**Mean nearest-neighbour distance and layer spacing of sheets that contain nitrogen, a worked exercise**

Consider the following 9 sheets that contain nitrogen. Their mean nearest-neighbour distance and layer spacing were calculated using CP2K 2026.2 at the LDA level, and the results are given in the table.

```json
[
  {"crystal": "ZrTiTe2N", "form": "2 layers", "mean nearest-neighbour distance (Å)": 2.46, "layer spacing (Å)": 9.962},
  {"crystal": "ZrNCl", "form": "2 layers", "mean nearest-neighbour distance (Å)": 2.31, "layer spacing (Å)": 8.960},
  {"crystal": "TiIN", "form": "3 layers", "mean nearest-neighbour distance (Å)": 2.25, "layer spacing (Å)": 8.870},
  {"crystal": "Ti2BrN2Cl", "form": "3 layers", "mean nearest-neighbour distance (Å)": 2.15, "layer spacing (Å)": 7.829},
  {"crystal": "NiBBiN", "form": "2 layers", "mean nearest-neighbour distance (Å)": 1.86, "layer spacing (Å)": 7.793},
  {"crystal": "InPN2", "form": "parallel, N over N", "mean nearest-neighbour distance (Å)": 1.79, "layer spacing (Å)": 7.162},
  {"crystal": "BiSbN2F2", "form": "2 layers", "mean nearest-neighbour distance (Å)": 2.09, "layer spacing (Å)": 5.734},
  {"crystal": "B4PN3", "form": "3 layers", "mean nearest-neighbour distance (Å)": 1.50, "layer spacing (Å)": 3.811},
  {"crystal": "BN", "form": "5 layers", "mean nearest-neighbour distance (Å)": 1.44, "layer spacing (Å)": 3.260}
]
```

Of all the crystals listed, ZrTiTe2N has the largest mean nearest-neighbour distance (2.46 Å) and BN the smallest (1.44 Å). As a general tendency, where the layer spacing is larger, the mean nearest-neighbour distance is larger too. This does not hold for every pair. Although the layer spacing of NiBBiN (7.793 Å) is larger than that of BiSbN2F2 (5.734 Å), the mean nearest-neighbour distance of NiBBiN is smaller: 1.86 Å against 2.09 Å.